The table below lists the surface energy and mean nearest-neighbour distance of 16 films with (110) faces, all calculated with PET-OMat-S in UPET 0.3.1.

| crystal | crystal structure | film | surface energy (J/m²) | mean nearest-neighbour distance (Å) |
|---|---|---|---|---|
| ZnTe(110) | zinc blende | 4.3 Å | 0.18 | 2.60 |
| NaFeF3(110) | Cmcm | 12.1 Å | 0.60 | 2.09 |
| GaInPt(110) | half-Heusler | 8.7 Å | 0.69 | 2.63 |
| CdO(110) | zinc blende | 9.1 Å | 0.72 | 2.17 |
| YScInN3(110) | I4mm | 7.0 Å | 0.82 | 2.25 |
| GaAlP2(110) | I-42d | 5.8 Å | 0.86 | 2.35 |
| ScAg(110) | CsCl type | 12.0 Å | 1.03 | 2.90 |
| Mn2CdSi(110) | P4/mmm | 5.8 Å | 1.12 | 2.54 |
| NbInNi2(110) | P4/mmm | 4.4 Å | 1.19 | 2.50 |
| Ti2CN(110) | P4/mmm | 10.6 Å | 1.27 | 2.09 |
| Al4Ni3Pt(110) | P4/mmm | 4.1 Å | 1.47 | 2.48 |
| AlNi(110) | CsCl type | 16.4 Å | 1.57 | 2.48 |
| WP(110) | I4_1md | 3.4 Å | 1.86 | 2.40 |
| TiTaSi4(110) | F222 | 8.3 Å | 2.32 | 2.49 |
| TiRu2W(110) | P4/mmm | 6.3 Å | 2.43 | 2.62 |
| Fe(110) | fcc | 3.6 Å | 2.60 | 2.44 |

Knowing the surface energy of a crystal in this table tells us little about its mean nearest-neighbour distance. If we take the 3 crystals that contain titanium, their surface energy averages 2.01 J/m². For the rest of the table the average is 1.13 J/m².